Calculated density and lattice parameter a of crystals of space group P4/mmm that contain arsenic

Here are the calculated density and lattice parameter a of 12 crystals of space group P4/mmm that contain arsenic. Method: PBE, run in GPAW. The column with mean atomic mass needs no calculation. The formula fixes it.

```
crystal      density (g/cm³)  mean atomic mass (u)   a (Å)
Zn4As2S                 5.33                    63  5.1904
CsSn4As3                5.09                   104  4.9740
CsCd4As3                5.81                   101  4.5713
AlPbAsSe                6.61                    97  4.1184
TlPt5As                17.34                   179  4.0723
CdPd5As                10.28                   103  4.0492
Ca2CuAsO4               4.53                    35  4.0200
CdPt5As                16.44                   166  4.0153
Li2Mg3As2Te             3.66                    46  4.0096
ZnPt5As                16.46                   159  3.9578
Li2Mg3As2Se             3.45                    39  3.9066
AlGeAsSe                5.19                    63  3.8628
```

TlPt5As has the highest density, at 17.34 g/cm³. Li2Mg3As2Se has the lowest density, at 3.45 g/cm³. The density and the mean atomic mass mostly go together: a higher density usually means a higher mean atomic mass. AlPbAsSe is an exception. Its density is higher than that of CsSn4As3 (6.61 g/cm³ against 5.09 g/cm³), but its mean atomic mass is lower (97 u against 104 u). CsSn4As3 has heavier atoms but is less dense than AlPbAsSe. The reason is that its atoms take up more room: 33.98 Å³ per atom against 24.38 Å³. Density is mean atomic mass over volume per atom. The mean density is 16.75 g/cm³ for the 3 crystals that contain platinum and 5.55 g/cm³ for the rest.

Expect slightly low densities: PBE usually gives slightly larger volumes than measured. These calculations do not show whether all of these crystals can be made. Some exist only on paper.